Results for crystals of space group Pmmm that contain carbon: density and lattice parameter a

The table lists the calculated density and lattice parameter a of 8 crystals of space group Pmmm that contain carbon. All values were obtained with PBE in VASP.

| crystal | density (g/cm³) | a (Å) |
|---|---|---|
| Cu3CS | 6.064 | 2.6697 |
| ZrTaC2 | 9.621 | 3.0913 |
| Ta2CN | 14.571 | 3.1380 |
| TiTa3C4 | 12.063 | 3.1469 |
| HfTa3C4 | 13.881 | 3.1930 |
| ZrTa3C4 | 12.190 | 3.2010 |
| Zr2CN | 6.857 | 3.2922 |
| HfWSiC | 11.537 | 3.3428 |

Of the crystals listed, Ta2CN has the highest density (14.571 g/cm³) and Cu3CS the lowest density (6.064 g/cm³). A systematic dependence of the lattice parameter a on the density cannot be identified from these data. Along the series TiTa3C4 12.063 g/cm³, ZrTa3C4 12.190 g/cm³, HfTa3C4 13.881 g/cm³, in which one element is replaced by the one below it in the same group, the density increases at each step.